We calculated the volume per atom and formation energy of 14 crystals of three elements with PBE+D3(BJ) in the unnamed code. The table collects the results.

| crystal | volume per atom (Å³) | formation energy (eV/atom) |
|---|---|---|
| TiBiO3 (R-3) | 13.5 | -2.0997 |
| LiAsO2 (P3m1) | 13.0 | -1.4069 |
| Cd2BrCl3 (P3m1) | 26.0 | -1.1722 |
| LaTbTe6 (Amm2) | 30.1 | -1.0397 |
| Ti2CS2 (I4/mmm) | 16.6 | -0.7964 |
| GaInS2 (R3m) | 23.7 | -0.6359 |
| In2SeS (Cm) | 27.8 | -0.5349 |
| NbPCl (P-6m2) | 18.0 | -0.5338 |
| LiAlTe2 (Amm2) | 25.2 | -0.4780 |
| VPtSe4 (P2/m) | 20.0 | -0.4323 |
| ZrWTe4 (Pmn2_1) | 26.0 | -0.3557 |
| Re2SeS3 (P3m1) | 17.4 | -0.3317 |
| WMoTe4 (Pmn2_1) | 24.5 | -0.1629 |
| AlB2Sb3 (P-6m2) | 21.9 | 0.5526 |

In this set, the formation energy does not follow the volume per atom in any clear way. The formation energy is highest for AlB2Sb3 (0.5526 eV/atom) and lowest for TiBiO3 (-2.0997 eV/atom).